We calculated the mean nearest-neighbour distance and transverse speed of sound of 12 crystals that contain magnesium with SevenNet-0, using SevenNet 0.13.0, and list them in the table.

| crystal | mean nearest-neighbour distance (Å) | transverse speed of sound (km/s) |
|---|---|---|
| MgHfCdGeO6 (R3) | 1.9882 | 3.3 |
| Mg2SnF6 (P-62m) | 2.0745 | 2.4 |
| Mg7HgTe8 (Pm) | 2.8145 | 1.7 |
| MgZnIn4N4F4 (F-43m) | 2.0701 | 2.1 |
| Mg3Si2Ge2SnN8 (P1) | 1.8920 | 3.9 |
| MgAuPt4 (P-6) | 2.8183 | 1.4 |
| Mg5Sn2O7 (C2/m) | 2.0670 | 3.0 |
| SrMgO4 (P2_1/c) | 1.7579 | 2.4 |
| Mg6CdSn (P4/mmm) | 3.1367 | 1.4 |
| Mg2Zn5CdO8 (R3m) | 2.0091 | 2.6 |
| Cs3MgBr5 (I4/mcm) | 3.0483 | 1.0 |
| MgZnIn4S8 (F-43m) | 2.4977 | 2.1 |

The mean nearest-neighbour distance and the transverse speed of sound largely run against each other: a larger mean nearest-neighbour distance usually comes with a lower transverse speed of sound. One exception is Mg5Sn2O7, which has a larger mean nearest-neighbour distance than SrMgO4 (2.0670 Å against 1.7579 Å) but a higher transverse speed of sound (3.0 km/s against 2.4 km/s). At 3.1367 Å, the mean nearest-neighbour distance of Mg6CdSn is the largest in the table. At the other end stands SrMgO4, whose mean nearest-neighbour distance of 1.7579 Å is the smallest. These results say nothing about whether every crystal listed can be synthesised, and some are known only as computed structures.